Results for silicon vacancies in crystals that contain germanium, outward shift of the neighbours and maximum shift of a host atom

Below you'll find outward shift of the neighbours and maximum shift of a host atom of 11 silicon vacancies in crystals that contain germanium, as calculated with Tersoff in LAMMPS 22 Jul 2025.

| crystal | crystal structure | defect | mean outward shift of neighbours (Å) | max. shift of a host atom (Å) |
|---|---|---|---|---|
| SiGe2 | I4_1/amd | Si vacancy, cell of 29 atoms | 0.130 | 0.13 |
| Si7Ge | Pm | Si vacancy (site 3 of 7), cell of 31 atoms | 0.203 | 0.25 |
| SiGe7 | P3m1 | Si vacancy, cell of 31 atoms | 0.135 | 0.14 |
| Si4Ge3 | R3m | Si vacancy (site 5 of 8), cell of 41 atoms | -0.451 | 1.14 |
| Si13Ge | R3m | Si vacancy (site 2 of 13), cell of 41 atoms | -0.073 | 0.58 |
| Si7Ge3 | R3m | Si vacancy (site 4 of 7), cell of 39 atoms | -0.450 | 1.16 |
| SiGe | P2_1 | Si vacancy (site 7 of 8), cell of 31 atoms | 0.144 | 0.24 |
| SiGe3 | R-3m | Si vacancy, cell of 71 atoms | 0.176 | 0.20 |
| Si5Ge3 | P3m1 | Si vacancy (site 3 of 5), cell of 31 atoms | 0.140 | 0.24 |
| Si3Ge | P3m1 | Si vacancy (site 8 of 9), cell of 35 atoms | -0.061 | 0.58 |
| Si5Ge7 | Cm | Si vacancy (site 4 of 5), cell of 35 atoms | -0.592 | 2.46 |

Mostly, the crystals with a larger outward shift of the neighbours show a smaller maximum shift of a host atom. Compare the Si vacancy in Si7Ge with the Si vacancy in SiGe2: the Si vacancy in Si7Ge has the larger outward shift of the neighbours, 0.203 Å against 0.130 Å, while its maximum shift of a host atom of 0.25 Å is larger than the 0.13 Å of the Si vacancy in SiGe2. The largest maximum shift of a host atom in the table belongs to the Si vacancy in Si5Ge7 at 2.46 Å, and the smallest to the Si vacancy in SiGe2 at 0.13 Å.